Calculated mean nearest-neighbour distance, density of states near the Fermi level and surface energy of films that contain hafnium

For 9 films that contain hafnium, the table reports the mean nearest-neighbour distance, density of states near the Fermi level and surface energy as calculated with r2SCAN in VASP.

| crystal | crystal structure | film | mean nearest-neighbour distance (Å) | DOS within 0.2 eV of the Fermi level (states/eV per atom) | surface energy (J/m²) |
|---|---|---|---|---|---|
| Hf2Ge(101) | I4/mcm | 4.1 Å | 2.7685 | 0.9 | 2.1 |
| HfAl2(10-10) | P6_3/mmc | 9.0 Å | 2.7126 | 0.4 | 1.9 |
| HfGe2(001) | Cmcm | 7.5 Å | 2.6151 | 0.4 | 1.2 |
| HfBe2(11-20) | P6/mmm | 7.5 Å | 2.3199 | 0.9 | 2.8 |
| Hf6CN5(100) | C2/m | 20.3 Å | 2.2192 | 0.3 | 1.5 |
| HfN(001) | rock salt | 13.5 Å | 2.2021 | 0.3 | 1.6 |
| Hf4CN3(010) | C2/m | 8.0 Å | 2.1700 | 0.5 | 3.2 |
| HfNb2MoC4(010) | C2/m | 4.7 Å | 2.1272 | 0.5 | 3.2 |
| HfTi4N5(010) | Immm | 6.4 Å | 2.0852 | 0.4 | 1.5 |

The 3 crystals that contain carbon have a mean surface energy of 2.6 J/m², the others a mean of 1.9 J/m². In most pairs of crystals, the one with the higher surface energy also has the higher density of states near the Fermi level. One exception involves HfN(001) and HfGe2(001). The surface energy of HfN(001) (1.6 J/m²) exceeds that of HfGe2(001) (1.2 J/m²), while its density of states near the Fermi level (0.3 states/eV per atom) is lower than that of HfGe2(001) (0.4 states/eV per atom).